## Debye temperature and mean nearest-neighbour distance of crystals that contain lanthanum

The table below lists the Debye temperature and mean nearest-neighbour distance of 16 crystals that contain lanthanum, all calculated with r2SCAN in VASP.

```
crystal,elastic Debye temperature (K),mean nearest-neighbour distance (Å)
AcLa (P4/mmm),121.6,3.854
NaLaBiI (P4/mmm),187.5,3.277
La3Sn (Cu3Au type),194.1,3.569
La3Al (Cu3Au type),195.6,3.527
LaTe (CsCl type),208.6,3.416
LaIn2Sn (P4/mmm),212.2,3.317
LaMg2Ag (Heusler),212.5,3.132
LaSbO3 (R3m),212.5,2.044
LaTlS2 (R-3m),213.1,3.001
LaSe (rock salt),252.8,3.051
LaGe3 (Cu3Au type),291.7,3.139
La2O3 (P-4m2),319.6,2.413
La2O3 (R-3c),334.8,2.398
LaScAl4 (F-43m),407.9,2.941
LaCN2F (Cmcm),411.0,1.766
LaNbGe2O8 (I-4m2),485.4,1.842
```

The highest Debye temperature in the table belongs to LaNbGe2O8 (485.4 K), and the lowest to AcLa (121.6 K). There is a general tendency in the table for a higher Debye temperature to go with a smaller mean nearest-neighbour distance, although it does not hold for every pair. Compare LaGe3 and LaSbO3. Although LaGe3 has the higher Debye temperature (291.7 K, with 212.5 K for LaSbO3), its mean nearest-neighbour distance is larger, at 3.139 Å against 2.044 Å. La3Al and NaLaBiI also break the pattern. Although La3Al has a higher Debye temperature than NaLaBiI (195.6 K and 187.5 K respectively), its mean nearest-neighbour distance is larger: 3.527 Å, compared with 3.277 Å. Nearly matching Debye temperature values, 208.6 K for LaTe and 212.5 K for LaSbO3, sit alongside a clear difference in mean nearest-neighbour distance, 3.416 Å against 2.044 Å.